### Table of estimated Vickers hardness, minimum optical phonon frequency and effective electron mass for crystals of three elements

Values of estimated Vickers hardness, minimum optical phonon frequency and effective electron mass for 6 crystals of three elements. They were calculated in CP2K with LDA.

<table>
<tr><th>crystal</th><th>structure</th><th>estimated Vickers hardness (GPa)</th><th>min. optical phonon at Γ (cm⁻¹)</th><th>electron mass (mₑ)</th></tr>
<tr><td>Si3SnC4</td><td>P-43m</td><td>24.86</td><td>232.9</td><td>0.5</td></tr>
<tr><td>Al4AsP3</td><td>I-42m</td><td>7.20</td><td>124.8</td><td>0.3</td></tr>
<tr><td>Al2SbAs</td><td>Pmn2_1</td><td>5.58</td><td>62.2</td><td>0.3</td></tr>
<tr><td>Al4Sb3As</td><td>R3m</td><td>5.14</td><td>28.9</td><td>0.1</td></tr>
<tr><td>Al4As3P</td><td>Amm2</td><td>6.70</td><td>74.1</td><td>0.4</td></tr>
<tr><td>Al7AsP6</td><td>R3m</td><td>7.31</td><td>51.8</td><td>0.3</td></tr>
</table>

Si3SnC4 has the largest effective electron mass in the table, 0.5 mₑ. Al4Sb3As has the smallest effective electron mass, 0.1 mₑ. A higher minimum optical phonon frequency mostly goes with a larger effective electron mass in this table. Al4AsP3 goes against this: its minimum optical phonon frequency is higher than that of Al4As3P (124.8 cm⁻¹ against 74.1 cm⁻¹), yet its effective electron mass is smaller (0.3 mₑ against 0.4 mₑ).